For 11 point defects in crystals that contain selenium, the distance to the site's neighbours and change in volume per atom given below were obtained from PET-OMat-S+D3(BJ) calculations performed in UPET 0.3.1.

| crystal | crystal structure | defect | mean distance to neighbours (Å) | change in volume (%) |
|---|---|---|---|---|
| Sb4Te3Se3 | P-1 | Cl-doped, cell of 30 atoms | 3.136 | 1.04 |
| In4Se3S | P3m1 | 16.7% Bi | 3.002 | 1.91 |
| GaInSe2 | R3m | 25% Pb, +2% biaxial strain in the (0001) plane | 2.828 | 2.18 |
| MgHgSe2 | P3m1 | Sb-doped, cell of 36 atoms | 2.773 | 1.54 |
| Ga3InSe4 | P2_1/m | Sn-doped, cell of 32 atoms | 2.642 | 0.14 |
| W2TeSe3 | P3m1 | 16.7% As | 2.576 | -1.17 |
| WMoSe2S2 | P3m1 | As-doped, cell of 48 atoms | 2.571 | -0.26 |
| ZnCd3Te2Se2 | P3m1 | Cu-doped, cell of 32 atoms | 2.518 | -0.96 |
| WSe2 | P6_3/mmc | 25% Rh | 2.490 | -0.54 |
| GaIn3Se2S2 | P3m1 | 8.33% Ge | 2.403 | -0.96 |
| CdSe | wurtzite | 12.5% Be | 2.293 | -6.44 |

With 2.18 %, GaInSe2 with 25% Pb shows the largest change in volume per atom of the crystals listed, whereas CdSe with 12.5% Be shows the smallest change in volume per atom, -6.44 %. A larger distance to the site's neighbours generally goes with a larger change in volume per atom in this set. Comparing W2TeSe3 with 16.7% As with WSe2 with 25% Rh gives a counterexample. The distance to the site's neighbours of W2TeSe3 with 16.7% As (2.576 Å) exceeds that of WSe2 with 25% Rh (2.490 Å), while the change in volume per atom of W2TeSe3 with 16.7% As (-1.17 %) is smaller than that of WSe2 with 25% Rh (-0.54 %).